**Maximum atomic spin moment and maximum gap near the Fermi level of point defects in crystals that contain oxygen**

The maximum atomic spin moment and maximum gap near the Fermi level shown here were calculated for 14 point defects in crystals that contain oxygen with VASP at the BLYP level. The calculations start from structures that had already been relaxed with PBE.

| crystal | crystal structure | defect | max. spin moment of an atom (μB) | max. gap near the Fermi level (eV) |
|---|---|---|---|---|
| Na2SO4 | Fddd | S vacancy, cell of 27 atoms | 1.2 | 2.2 |
| ZrHfSiGeO8 | I-4 | Nb-doped, cell of 48 atoms | 0.8 | 2.7 |
| ZrHfGe2O8 | I-4 | Ge vacancy (site 1 of 2), cell of 23 atoms | 0.6 | 3.2 |
| GeO2 | P4_2/mnm | N-doped, cell of 24 atoms | 0.6 | 0.7 |
| TaNbO5 | Pmc2_1 | 5% N | 0.5 | 1.3 |
| Ta2O5 | Cmmm | 5% N | 0.5 | 1.3 |
| Al2O3 | R-3c | Al vacancy, cell of 39 atoms | 0.4 | 5.7 |
| TiSi2O6 | C2 | P-doped, cell of 36 atoms | 0.4 | 1.4 |
| BaZrO3 | cubic perovskite | 8.33% As | 0.3 | 2.1 |
| NaScO2 | R-3m | Sc vacancy, cell of 27 atoms | 0.3 | 4.2 |
| Y2Si2O7 | C2/m | Y vacancy, cell of 32 atoms | 0.3 | 5.0 |
| SrTiO3 | R3m | Bi-doped, cell of 35 atoms | 0.2 | 1.3 |
| SnO2 | Pbcn | In-doped, cell of 24 atoms | 0.1 | 1.1 |
| Hf2SiGeO8 | I-4 | In-doped, cell of 24 atoms | 0.1 | 3.8 |

Compared crystal by crystal, maximum atomic spin moment and maximum gap near the Fermi level follow no recognizable pattern. The largest maximum gap near the Fermi level belongs to the Al vacancy in Al2O3 with 5.7 eV, the smallest maximum gap near the Fermi level to N-doped GeO2 with 0.7 eV.